The work function and density of states near the Fermi level given here for 13 films with (11-20) faces that contain nitrogen are computed values. They come from PBE calculations carried out with CP2K. Structural relaxation was done separately, using PBEsol.

```
crystal           crystal structure   film  work function (eV)  DOS within 0.2 eV of the Fermi level (states/eV per atom)
WMoN2(11-20)                  P-6m2  4.3 Å                4.24                                                        0.6
HfTiN2(11-20)                 P-6m2  6.1 Å                3.58                                                        0.6
ZrMoN2(11-20)                 P-6m2  4.4 Å                3.65                                                        0.7
ZrHfN2(11-20)                 P-6m2  4.7 Å                3.67                                                        0.6
TaNbN2(11-20)                 P-6m2  5.9 Å                3.94                                                        0.6
TaN(11-20)                  WC type  5.9 Å                4.44                                                        0.6
Hf4C3N(11-20)                  R-3m  4.9 Å                3.51                                                        0.5
ZrTi2NbN4(11-20)                R3m  6.1 Å                3.12                                                        0.5
Ti4C3N(11-20)                  R-3m  7.6 Å                3.70                                                        0.3
WN(11-20)                   WC type  8.5 Å                4.55                                                        0.5
WMo2N3(11-20)                 P-6m2  5.7 Å                4.35                                                        0.4
VWCN(11-20)                     R3m  9.0 Å                4.43                                                        0.6
TiNbCN(11-20)                   R3m  6.1 Å                3.76                                                        0.4
```

Of all crystals listed, WN(11-20) has the largest work function (4.55 eV). ZrTi2NbN4(11-20) has the smallest work function (3.12 eV). Density of states near the Fermi level and work function show no clear relation in this table. 4 crystals in the table contain tungsten. Their mean work function is 4.39 eV. The remaining crystals average 3.71 eV.